# Point defects in crystals that contain selenium: distance to the site's neighbours and change in volume per atom

The following table gives calculated values for the distance to the site's neighbours and change in volume per atom of 10 point defects in crystals that contain selenium. All values come from PBE+D3(BJ) calculations performed in GPAW 26.7.0.

```
crystal      crystal structure                                                              defect  mean distance to neighbours (Å)  change in volume (%)
CrMoSe2S2                 P3m1                                                               25% I                             2.84                  3.12
Sn2SeS3                   P3m1                                           I-doped, cell of 24 atoms                             3.03                  2.83
Nb4TeSe7                  P3m1                                          Sb-doped, cell of 36 atoms                             2.81                  2.23
Ga4Se3S                     Pm                                          Br-doped, cell of 32 atoms                             2.65                  0.23
HfTi4Se10                P-3m1                                                            3.33% Sb                             2.79                  0.12
W2Mo2Te3Se5               P3m1                                           V-doped, cell of 36 atoms                             2.57                 -0.37
WTeSe                     P3m1                                           V-doped, cell of 36 atoms                             2.51                 -0.47
GaIn3Te2Se2               P3m1                                          Cd-doped, cell of 32 atoms                             2.77                 -0.97
Se                      P3_121  As-doped, +3% biaxial strain in the (0001) plane, cell of 27 atoms                             2.46                 -0.99
NbWSe2S2                  P3m1                                                              25% Cl                             2.52                 -1.37
```

The change in volume per atom is largest for CrMoSe2S2 with 25% I, with 3.12 %, and smallest for NbWSe2S2 with 25% Cl, with -1.37 %. A larger change in volume per atom is usually accompanied by a larger distance to the site's neighbours in this table. An exception is V-doped W2Mo2Te3Se5 compared with Cd-doped GaIn3Te2Se2. Its change in volume per atom is larger: -0.37 % versus -0.97 %. Its distance to the site's neighbours is smaller: 2.57 Å versus 2.77 Å. For the 3 crystals that contain tungsten, the change in volume per atom averages -0.74 %. The other crystals have a mean value of 0.94 %.